Crystals that contain rubidium: elastic constant C12, elastic constant C11, mean nearest-neighbour distance and elastic constant C44

Here we compare 10 crystals that contain rubidium. For each, the table gives the elastic constant C12, elastic constant C11, mean nearest-neighbour distance and elastic constant C44. These were calculated with MACE-MPA-0, using MACE 0.3.16.

| crystal | structure | C12 (GPa) | C11 (GPa) | mean nearest-neighbour distance (Å) | C44 (GPa) |
|---|---|---|---|---|---|
| Rb5AuSb2 | R-3m | 13 | 26 | 3.34 | 1 |
| Rb3Sr | Cu3Au type | 3 | 4 | 4.86 | 2 |
| Rb3K3Bi2 | P-6m2 | 11 | 15 | 3.72 | 4 |
| Rb2PtBr6 | Fm-3m | 6 | 24 | 2.81 | 5 |
| Rb2TeBr6 | Fm-3m | 7 | 14 | 3.00 | 5 |
| RbAu3Se2 | P-3m1 | 9 | 15 | 2.70 | 7 |
| RbLiSO4 | P6_3 | 26 | 55 | 1.78 | 21 |
| RbNiP3O9 | R3 | 33 | 79 | 1.66 | 35 |
| RbSn2As3O12 | R-3 | 15 | 77 | 1.82 | 45 |
| Rb2TaNbO6 | Fm-3m | 81 | 345 | 2.21 | 102 |

Crystals with a larger mean nearest-neighbour distance mostly have a lower elastic constant C44. This is a tendency, not a strict rule. Rb2TaNbO6 and RbLiSO4 do not fit the tendency. Rb2TaNbO6 has a larger mean nearest-neighbour distance (2.21 Å, against 1.78 Å for RbLiSO4). Its elastic constant C44 is higher all the same (102 GPa, against 21 GPa). The largest mean nearest-neighbour distance in the table is that of Rb3Sr. The smallest is that of RbNiP3O9.